We computed the maximum atomic spin moment and maximum gap near the Fermi level of 8 point defects in crystals that contain chlorine with LDA in Quantum ESPRESSO 7.5. The values are listed below.

\begin{tabular}{lrrrr}
\hline
crystal & crystal structure & defect & max. spin moment of an atom (μB) & max. gap near the Fermi level (eV) \\
\hline
TiBrCl & P4/nmm & Ti vacancy, cell of 23 atoms & 1.324 & 0.254 \\
Na3ClO & Pm-3m & Na vacancy, cell of 34 atoms & 0.281 & 2.301 \\
BaCaCl2F2 & P4mm & S-doped, cell of 24 atoms & 0.449 & 2.659 \\
K2BrCl & R-3m & 25\% Se & 0.655 & 3.402 \\
YClO & P4/nmm & Cl vacancy, cell of 23 atoms & 0.022 & 3.446 \\
Li5AgCl6 & C2/m & Li vacancy (site 3 of 3), cell of 23 atoms & 0.190 & 3.678 \\
Cs2ICl & R-3m & Cs vacancy, cell of 27 atoms & 0.144 & 3.987 \\
CaClF & P4/nmm & Cl vacancy, +0.75\% biaxial strain in the (001) plane, cell of 23 atoms & 0.026 & 4.296 \\
\hline
\end{tabular}

In most cases, a larger maximum gap near the Fermi level goes together with a smaller maximum atomic spin moment. K2BrCl with 25% Se is an exception to this trend: its maximum gap near the Fermi level is larger than that of the Na vacancy in Na3ClO (3.402 eV against 2.301 eV), yet its maximum atomic spin moment is larger (0.655 μB against 0.281 μB). At the two ends of the range in maximum gap near the Fermi level are the Cl vacancy in CaClF, with 4.296 eV, and the Ti vacancy in TiBrCl, with 0.254 eV. K2BrCl with 25% Se and the Cl vacancy in YClO have nearly the same maximum gap near the Fermi level (3.402 eV and 3.446 eV), but their maximum atomic spin moment differs clearly: 0.655 μB for K2BrCl with 25% Se and 0.022 μB for the Cl vacancy in YClO.